Density, mean nearest-neighbour distance and density of states near the Fermi level of crystals that contain silicon

We calculated the density, mean nearest-neighbour distance and density of states near the Fermi level of 10 crystals that contain silicon. The method was LDA, and the program was CP2K 2026.2. The mean atomic mass comes from the formula alone, not from the calculations.

```
crystal     structure  mean atomic mass (u)  density (g/cm³)  mean nearest-neighbour distance (Å)  DOS within 0.2 eV of the Fermi level (states/eV per atom)
Cd3Ni4Si3          Pm                  65.6            7.706                               2.3770                                                      0.276
TiNiSi2Ge2         C2                  51.3            6.172                               2.5078                                                      0.511
ScCo2Si2       I4/mmm                  43.8            5.652                               2.3302                                                      0.501
Si3Sn5             P1                  84.7            5.650                               2.5250                                                      0.198
Ni3Si5As         P3m1                  43.5            5.432                               2.3032                                                      0.232
Si3Sn2C3           Cm                  44.7            5.056                               1.8846                                                      0.135
Si2Sn          P6/mmm                  58.3            5.023                               2.6140                                                      0.548
SiGe2C           P3m1                  46.3            4.888                               2.0802                                                      0.140
Si3Ge3C2         P3m1                  40.8            4.561                               2.0690                                                      0.219
Si4GeSn2C          Cm                  54.3            4.514                               2.1790                                                      0.092
```

Crystals with a higher density of states near the Fermi level mostly have a larger mean nearest-neighbour distance as well. There are exceptions. Compare ScCo2Si2 and Si3Sn5: density of states near the Fermi level 0.501 states/eV per atom and 0.198 states/eV per atom, mean nearest-neighbour distance 2.3302 Å and 2.5250 Å. Here the crystal with the higher density of states near the Fermi level has the smaller mean nearest-neighbour distance, against the trend. Of the crystals here, 4 contain carbon. For them the mean density of states near the Fermi level is 0.147 states/eV per atom, against 0.378 states/eV per atom for the others. Volumes from LDA are usually slightly too small. The densities are then slightly too high.